### Values of work function and density of states near the Fermi level across films that contain gold

For 11 films that contain gold, the work function and density of states near the Fermi level were calculated with LDA using PySCF 2.15.1 and are given below. These calculations start from structures relaxed with PBEsol.

| crystal | crystal structure | film | work function (eV) | DOS within 0.2 eV of the Fermi level (states/eV per atom) |
|---|---|---|---|---|
| Au5Pd3Pt2(001) | – | 12 Å, Pt at the surface | 6.0 | 0.9 |
| AuS(10-10) | wurtzite | 6.6 Å | 6.0 | 0.8 |
| Au3Pd2Pt(11-20) | – | 8 Å, Pt at the surface | 5.7 | 1.1 |
| AuPd(11-20) | – | 8 Å, Pd at the surface | 5.5 | 1.0 |
| Ni2Au(0001) | – | 12 Å, Au at the surface | 5.5 | 1.4 |
| AgAu2(110) | – | 9 Å, Ag at the surface | 4.7 | 0.3 |
| AuSn3(110) | P4/mmm | 8.4 Å | 4.6 | 0.7 |
| GaInAu2Ge(0001) | – | 13 Å, Ge at the surface | 4.5 | 0.4 |
| GaInAu2Sn(0001) | – | 13 Å, Sn at the surface | 4.4 | 0.6 |
| Ga2InAu2(0001) | – | 13 Å, Ga at the surface | 4.3 | 0.4 |
| AlGaInAu2(0001) | – | 13 Å, Al at the surface | 4.2 | 0.4 |

Crystals with a larger work function tend to have a higher density of states near the Fermi level as well. The trend does not hold for Au5Pd3Pt2(001) and Ni2Au(0001). Although the work function of Au5Pd3Pt2(001) is larger (6.0 eV versus 5.5 eV), its density of states near the Fermi level, 0.9 states/eV per atom, is lower than that of Ni2Au(0001), 1.4 states/eV per atom. Likewise, AgAu2(110) combines a larger work function than GaInAu2Sn(0001) (4.7 eV vs. 4.4 eV) with a lower density of states near the Fermi level (0.3 states/eV per atom vs. 0.6 states/eV per atom). At the extremes of density of states near the Fermi level lie Ni2Au(0001), with 1.4 states/eV per atom, and AgAu2(110), with 0.3 states/eV per atom. A mean density of states near the Fermi level of 0.5 states/eV per atom is found for the 4 crystals that contain indium, against 0.9 states/eV per atom for all others.